Below are calculated values of the minimum direct gap, ionisation energy and electron affinity for 14 films that contain aluminium. The method throughout was PBEsol, run in VASP 6.6.1.

```
crystal	crystal structure	film	minimum direct gap (eV)	ionisation energy (eV)	electron affinity (eV)
AlBN2(11-20)	R3m	5.7 Å	2.8	5.3	2.706
Sc2AlCu3O6(11-20)	–	10 Å, Al at the surface	2.2	5.3	3.060
Sc5Al3In2N10(11-20)	–	8 Å, In at the surface	0.4	3.7	3.443
Al3InSb3As(11-20)	R3m	4.3 Å	1.0	4.3	3.458
AlN(110)	–	9 Å, Al at the surface	1.0	4.6	3.535
CaAlAs(11-20)	P3m1	5.9 Å	0.3	3.9	3.625
AlIn2Sb3(11-20)	P3m1	4.5 Å	1.3	4.9	3.769
InAlSb2(11-20)	P3m1	11.2 Å	1.1	4.8	3.979
Al5Sb3P2(11-20)	–	11 Å, P at the surface	1.3	5.4	4.071
Al2GaInN4(11-20)	P3m1	8.1 Å	1.3	5.5	4.159
Al4InP5(11-20)	R3m	7.8 Å	1.5	5.7	4.366
Al4BSb5(100)	Imm2	8.4 Å	0.4	4.9	4.425
Al2B2PN3(010)	Cm	4.0 Å	0.7	5.0	4.470
Al3As2P(010)	Cc	11.9 Å	1.4	5.4	4.505
```

- For minimum direct gap, the extremes are AlBN2(11-20) at 2.8 eV and CaAlAs(11-20) at 0.3 eV, the former being the largest and the latter the smallest in the set.
- Where the ionisation energy is higher, the minimum direct gap is mostly larger as well, though not in every case.
- It does not hold for Al2GaInN4(11-20) against AlBN2(11-20): ionisation energy 5.5 eV against 5.3 eV, but minimum direct gap 1.3 eV against 2.8 eV, so the minimum direct gap of Al2GaInN4(11-20) is smaller.
- A further case: Al4BSb5(100) has a higher ionisation energy than Al3InSb3As(11-20) (4.9 eV as opposed to 4.3 eV), and yet the minimum direct gap of Al4BSb5(100), 0.4 eV, is smaller than that of Al3InSb3As(11-20), 1.0 eV.